The table below collects the density, band gap and mean nearest-neighbour distance for 8 crystals that contain oxygen, computed with revTPSS in VASP. As for the mean atomic mass, that's read straight off the formula rather than computed.

| crystal | structure | density (g/cm³) | mean atomic mass (u) | band gap (eV) | mean nearest-neighbour distance (Å) |
|---|---|---|---|---|---|
| LaBi2ClO4 | P4/mmm | 7.7 | 82 | 1.23 | 2.4274 |
| In2O | Pn-3m | 6.4 | 82 | 0.00 | 2.1843 |
| Ba2TiTaO6 | Fm-3m | 7.5 | 60 | 0.00 | 2.1939 |
| Sb2O3 | P-3m1 | 7.0 | 58 | 0.27 | 2.2485 |
| WO3 | P4/ncc | 6.9 | 58 | 0.95 | 1.8418 |
| WSnO5 | I4mm | 4.8 | 55 | 2.18 | 1.8692 |
| CaSnO3 | cubic perovskite | 5.1 | 41 | 1.65 | 2.1963 |
| GeO2 | I4_1/amd | 5.3 | 35 | 2.16 | 1.8961 |

Most of the time, the crystal with the higher mean atomic mass is the one with the smaller band gap. Take LaBi2ClO4 and Sb2O3, though. The mean atomic mass of LaBi2ClO4 is higher, 82 u to 58 u, but its band gap, at 1.23 eV, is larger than the 0.27 eV of Sb2O3.